This table holds calculated formation energy, lattice parameter c and lattice parameter b for 11 crystals of space group C222, obtained with PBEsol in ABINIT.

<table>
<tr><th>crystal</th><th>formation energy (eV/atom)</th><th>c (Å)</th><th>b (Å)</th></tr>
<tr><td>Ba2YTaF12</td><td>−3.741</td><td>5.5910</td><td>11.37</td></tr>
<tr><td>YTaPb2F12</td><td>−3.139</td><td>5.4127</td><td>11.20</td></tr>
<tr><td>Sr2YTaF12</td><td>−3.750</td><td>5.3752</td><td>10.95</td></tr>
<tr><td>Ca2YTaF12</td><td>−3.713</td><td>5.1942</td><td>10.65</td></tr>
<tr><td>Zr2HfTiO8</td><td>−3.408</td><td>5.5550</td><td>10.39</td></tr>
<tr><td>TiNb2Si6</td><td>−0.675</td><td>6.5604</td><td>8.23</td></tr>
<tr><td>TiTa2Si6</td><td>−0.628</td><td>6.5498</td><td>8.21</td></tr>
<tr><td>Si2CO6</td><td>−2.150</td><td>5.2489</td><td>8.12</td></tr>
<tr><td>SiC2O6</td><td>−1.424</td><td>4.9901</td><td>8.12</td></tr>
<tr><td>TiMo2Si6</td><td>−0.615</td><td>6.4510</td><td>8.02</td></tr>
<tr><td>TiV2Si6</td><td>−0.618</td><td>6.3776</td><td>7.92</td></tr>
</table>

The smallest lattice parameter b in the table belonged to TiV2Si6 (7.92 Å), the largest to Ba2YTaF12 (11.37 Å). Crystals with a higher formation energy mostly had a smaller lattice parameter b. YTaPb2F12 and Ca2YTaF12 went against this. YTaPb2F12 had the higher formation energy, −3.139 eV/atom against −3.713 eV/atom, but its lattice parameter b, 11.20 Å, was larger than the 10.65 Å of Ca2YTaF12.